Listed below are 10 films with (010) faces with their ionisation energy, surface energy and mean nearest-neighbour distance, all calculated with r2SCAN using the unnamed code.

```
crystal	crystal structure	film	ionisation energy (eV)	surface energy (J/m²)	mean nearest-neighbour distance (Å)
PbO2(010)	Pbcn	14.8 Å	7.589	1.064	2.121
YGaIn2N4(010)	Cm	8.9 Å	4.496	1.253	2.027
SrSnS2(010)	P2_1/c	5.8 Å	4.044	0.284	2.662
Li3Al2GaO6(010)	C2/m	12.8 Å	6.239	2.192	1.908
LaTaO4(010)	C2/c	5.7 Å	7.060	1.131	1.933
LiCoF4(010)	P2_1/c	4.8 Å	8.259	0.528	1.824
Cu2SnTe3(010)	Imm2	6.4 Å	4.773	0.312	2.558
MgCd4Te4S(010)	Cm	4.6 Å	5.872	0.262	2.638
HfSiO4(010)	Cmmm	9.8 Å	7.021	1.625	1.849
AlGaIn2P4(010)	Cm	10.0 Å	5.594	0.815	2.396
```

- Most crystals with a larger mean nearest-neighbour distance show a lower surface energy.
- An exception appears when YGaIn2N4(010) is compared with LiCoF4(010). With a mean nearest-neighbour distance of 2.027 Å against 1.824 Å, YGaIn2N4(010) has the larger mean nearest-neighbour distance, while its surface energy (1.253 J/m²) is higher than that of LiCoF4(010) (0.528 J/m²).
- The surface energy ranges from 0.262 J/m² for MgCd4Te4S(010) to 2.192 J/m² for Li3Al2GaO6(010).